# Survey of mean nearest-neighbour distance, effective electron mass and effective hole mass across crystals of space group R3m that contain arsenic

Calculations with r2SCAN in VASP provided the mean nearest-neighbour distance, effective electron mass and effective hole mass of 11 crystals of space group R3m that contain arsenic, which are presented in the following table.

| crystal | mean nearest-neighbour distance (Å) | electron mass (mₑ) | hole mass (mₑ) |
|---|---|---|---|
| Al4B3As6N | 2.10 | 0.24 | 0.303 |
| NaAsNCl | 2.36 | 0.53 | 0.703 |
| Al7Sb2As2P3 | 2.44 | 0.35 | 0.283 |
| Al2Ga3As5 | 2.45 | 0.08 | 0.181 |
| Al3Ga2As5 | 2.45 | 0.10 | 0.206 |
| GaAlAs2 | 2.46 | 0.09 | 0.180 |
| Ga3In2As4P | 2.46 | 0.04 | 0.104 |
| Al7Sb2As5 | 2.49 | 0.34 | 0.308 |
| In7As3P4 | 2.58 | 0.04 | 0.117 |
| Tl3AsSe3 | 2.73 | 0.35 | 0.446 |
| Cs4CdAsP | 3.13 | 0.30 | 1.351 |

Within this set, the mean nearest-neighbour distance offers no reliable guide to the effective electron mass. A comparison of Al7Sb2As2P3 and Al2Ga3As5 shows that a nearly equal mean nearest-neighbour distance (2.44 Å, 2.45 Å) can go with a clearly different effective electron mass (0.35 mₑ, 0.08 mₑ). With a mean nearest-neighbour distance of 3.13 Å, Cs4CdAsP stands at the top of the set. Al4B3As6N stands at the bottom, with 2.10 Å.